# Outward shift of the neighbours and defect formation energy computed for point defects in crystals that contain nickel

For 15 point defects in crystals that contain nickel we compute the outward shift of the neighbours and defect formation energy with PBEsol, using Quantum ESPRESSO 7.5, and collect the results in the table below.

| crystal | crystal structure | defect | mean outward shift of neighbours (Å) | defect formation energy (eV) |
|---|---|---|---|---|
| NiSe | NiAs type | Se vacancy, cell of 31 atoms | 0.1 | 0.937 |
| TiAlNi2 | Heusler | Al-on-Ni antisite, cell of 32 atoms | 0.1 | 0.910 |
| NiS2 | Pa-3 | Ni vacancy, cell of 23 atoms | 0.0 | 1.041 |
| CoNi | R-3m | Co-on-Ni antisite, cell of 32 atoms | 0.0 | −0.029 |
| YNi2Si2 | I4/mmm | Y vacancy, cell of 24 atoms | 0.0 | 5.055 |
| Al3Ni2Cu | P4mm | Ni-on-Cu antisite, cell of 24 atoms | 0.0 | −0.297 |
| Be4NiSi | F-43m | Be-on-Si antisite, cell of 24 atoms | 0.0 | −0.860 |
| CoNiSi4 | P4/mmm | Co vacancy, cell of 23 atoms | 0.0 | 3.211 |
| Ni | fcc | Ni vacancy, cell of 26 atoms | 0.0 | 1.747 |
| AlNiCu | P3m1 | Ni-on-Al antisite, cell of 27 atoms | 0.0 | −0.483 |
| CaMgNi4 | F-43m | Ni-on-Mg antisite, cell of 24 atoms | 0.0 | 1.486 |
| ZrNi2 | cubic Laves | Ni-on-Zr antisite, cell of 24 atoms | −0.1 | −1.606 |
| TiBeNi2 | P4/mmm | Ni-on-Ti antisite, cell of 32 atoms | −0.1 | −0.390 |
| Al5Ni2 | P6_3/mmc | Al vacancy (next to 6 Al and 6 Ni), cell of 27 atoms | −0.1 | 0.337 |
| CdNiO2 | R-3m | O vacancy, cell of 31 atoms | −0.1 | 2.514 |

For the defect formation energy, the Y vacancy in YNi2Si2 marks the upper end of the table at 5.055 eV, and the Ni-on-Zr antisite in ZrNi2 marks the lower end at −1.606 eV. Across the table, the defect formation energy and the outward shift of the neighbours vary without a recognizable pattern. The mean defect formation energy is 2.469 eV among the 3 crystals that contain silicon and 0.514 eV among the others.